### Electron affinity and ionisation energy across single layers

The table below lists the electron affinity and ionisation energy of 12 single layers, all calculated with RPBE in Quantum ESPRESSO 7.5. Before these calculations, the structures had been relaxed with PBEsol.

| crystal | electron affinity (eV) | ionisation energy (eV) |
|---|---|---|
| SnSb2Te4 | 4.030 | 4.66 |
| GeSb2Te4 | 3.917 | 4.68 |
| PbSb2Te4 | 4.088 | 4.91 |
| Sb2Se3 | 4.663 | 5.27 |
| ZrHf2Se6 | 4.894 | 5.36 |
| Zr2Hf4Se7S5 | 4.973 | 5.69 |
| Bi2Se3 | 4.855 | 5.84 |
| In2Se3 | 5.542 | 6.08 |
| GaS | 3.597 | 6.23 |
| ZrHf2S6 | 5.074 | 6.28 |
| GaInS2 | 4.077 | 6.31 |
| InS | 4.261 | 6.35 |

There is no clear trend linking ionisation energy to electron affinity among these crystals. 5 of the crystals contain selenium. Their electron affinity averages 4.985 eV, while the others come to 4.149 eV.